Tabulated are calculated ionisation energy, surface energy and mean nearest-neighbour distance (PBE, Quantum ESPRESSO 7.5) for 12 films that contain oxygen.

```
crystal,crystal structure,film,ionisation energy (eV),surface energy (J/m²),mean nearest-neighbour distance (Å)
Cs2CuAgO2(010),C2/m,5.9 Å,2.18,0.151,2.1953
GeO2(0001),P3_221,9.6 Å,8.25,0.488,1.7573
ZnCdO2(010),Cm,6.8 Å,5.77,0.715,1.9905
ZnO(10-10),wurtzite,5.7 Å,5.86,0.759,1.8964
CaMnO3(100),Pnma,5.4 Å,5.16,0.817,1.9018
SrHfCO(11-20),R3m,3.4 Å,2.85,1.026,2.1579
BaSrHf2O6(100),I-42m,11.7 Å,5.75,1.146,2.1516
CaO(110),rock salt,3.4 Å,3.84,1.152,2.1600
Sc2O3(0001),R-3c,9.6 Å,8.03,1.225,2.0321
HfTiO4(010),Pc,10.0 Å,7.22,1.292,1.8945
LiGeBO4(100),I-4,11.4 Å,7.18,1.417,1.5844
MgZnO2(010),C2/m,4.6 Å,4.50,1.834,2.0381
```

Where the mean nearest-neighbour distance is larger, the ionisation energy is usually lower. Counter to this, the ionisation energy of Sc2O3(0001) (8.03 eV) is higher than that of ZnO(10-10) (5.86 eV), although Sc2O3(0001) has the larger mean nearest-neighbour distance (2.0321 Å against 1.8964 Å). Despite similar mean nearest-neighbour distances, 2.1579 Å and 2.1516 Å, the ionisation energy of SrHfCO(11-20) (2.85 eV) differs clearly from that of BaSrHf2O6(100) (5.75 eV). Among these crystals, GeO2(0001) shows the highest ionisation energy and Cs2CuAgO2(010) the lowest, with 8.25 eV and 2.18 eV.